**Density and mean nearest-neighbour distance for a set of crystals of three elements**

Below are calculated values of the density and mean nearest-neighbour distance for 14 crystals of three elements. The method is optB88-vdW, and the program is VASP. The mean atomic mass follows directly from the formula. No calculation is needed for it.

```
crystal      structure  mean atomic mass (u)  density (g/cm³)  mean nearest-neighbour distance (Å)
NbMoB4            Immm                 38.68             7.05                                1.990
VMoN            I4_1md                 53.63             7.90                                2.039
BaTiO3            Amm2                 46.64             5.84                                2.082
NiRuSi2           P4mm                 53.98             7.06                                2.354
AlWS4             Cmmm                 56.51             4.89                                2.367
WSeS            P6_3mc                 98.29             8.29                                2.472
Mn3AlNi4         Im-3m                 53.32             7.26                                2.512
KZn9Co2         P6/mmm                 62.12             5.79                                2.530
Lu3TlC           Pm-3m                148.26            11.43                                2.576
TiPdGe    half-Heusler                 75.64             7.12                                2.581
LiAl2Rh        Heusler                 40.95             4.96                                2.612
Hf4CoP          P4/mcc                133.98            12.44                                2.678
Li6AlCu          P-6m2                 16.52             1.67                                2.766
TaNbW2            C2/m                160.38            15.72                                2.801
```

The density ranges from 1.67 g/cm³ for Li6AlCu to 15.72 g/cm³ for TaNbW2. As a tendency, the mean atomic mass is higher in crystals whose density is higher. This does not hold for every pair. The tendency fails for NbMoB4 and AlWS4. Of the two, NbMoB4 has the higher density, with 7.05 g/cm³ against 4.89 g/cm³. But the mean atomic mass of NbMoB4 is lower: 38.68 u against 56.51 u. The atoms of AlWS4 occupy more space than those of NbMoB4, at 19.206 Å³ against 9.106 Å³ per atom. This outweighs their greater mass. So AlWS4 is the less dense crystal. Among the crystals, 4 contain aluminium. Their mean density is 4.70 g/cm³, against 8.86 g/cm³ for the rest.